**Films with (11-20) faces that contain selenium: calculated minimum direct gap, ionisation energy and electron affinity**

We consider 7 films with (11-20) faces that contain selenium. Their minimum direct gap, ionisation energy and electron affinity were calculated at the revTPSS level with VASP 6.6.1 and are listed in the table. Prior to these calculations, the structures were relaxed with r2SCAN.

```
crystal            crystal structure    film  minimum direct gap (eV)  ionisation energy (eV)  electron affinity (eV)
MgSe(11-20)                 wurtzite   6.3 Å                    3.125                     6.1                    2.96
Mg4Se3S(11-20)                 P-6m2  11.1 Å                    2.545                     5.4                    2.85
CdSe(11-20)                 wurtzite   4.3 Å                    2.361                     6.0                    3.61
MgCd2Te2Se(11-20)               P3m1   8.9 Å                    1.955                     5.6                    3.63
SnPb2Se3(11-20)                P-3m1   4.3 Å                    1.545                     4.6                    3.22
Sn3TeSe2(11-20)                P-3m1   8.7 Å                    0.888                     4.6                    3.77
Sn3Te2Se(11-20)                P-3m1   8.7 Å                    0.780                     4.6                    3.87
```

As a rule, though not without exceptions, the crystals with the larger electron affinities show the smaller minimum direct gaps. An example that departs from the trend is MgSe(11-20). Its electron affinity of 2.96 eV lies above the 2.85 eV of Mg4Se3S(11-20), yet its minimum direct gap is larger: 3.125 eV against 2.545 eV. Among these crystals, MgSe(11-20) has the largest minimum direct gap, 3.125 eV, and Sn3Te2Se(11-20) the smallest, 0.780 eV. Averaged over the 3 crystals that contain tin, the minimum direct gap is 1.071 eV. For the remaining crystals, the average is 2.497 eV.